## Results for films that contain molybdenum: work function and density of states near the Fermi level

Below are the work function and density of states near the Fermi level of 6 films that contain molybdenum. None of these values is measured: each was calculated with optB86b-vdW, using VASP 6.6.1. Before these calculations, all structures were relaxed using PBEsol.

\begin{tabular}{lrrrr}
\hline
crystal & crystal structure & film & work function (eV) & DOS within 0.2 eV of the Fermi level (states/eV per atom) \\
\hline
Nb2WMo2(0001) & R-3m & 4.6 Å & 3.8 & 1.20 \\
WMoSi2Ge2(100) & C2/m & 4.0 Å & 4.6 & 1.04 \\
CrMo(010) & Cmmm & 10.7 Å & 4.8 & 0.97 \\
WMo2(001) & Fmmm & 13.3 Å & 4.7 & 0.77 \\
MoGe2(100) & Pnma & 9.5 Å & 4.9 & 0.59 \\
Fe2MoB4(001) & Immm & 12.5 Å & 4.8 & 0.52 \\
\hline
\end{tabular}

As the work function becomes larger, the density of states near the Fermi level mostly becomes lower, with some exceptions. The trend does not hold everywhere. Compare CrMo(010) and WMo2(001), with a work function of 4.8 eV and 4.7 eV respectively. Although CrMo(010) has the larger work function, its density of states near the Fermi level of 0.97 states/eV per atom is higher than the 0.77 states/eV per atom found for WMo2(001).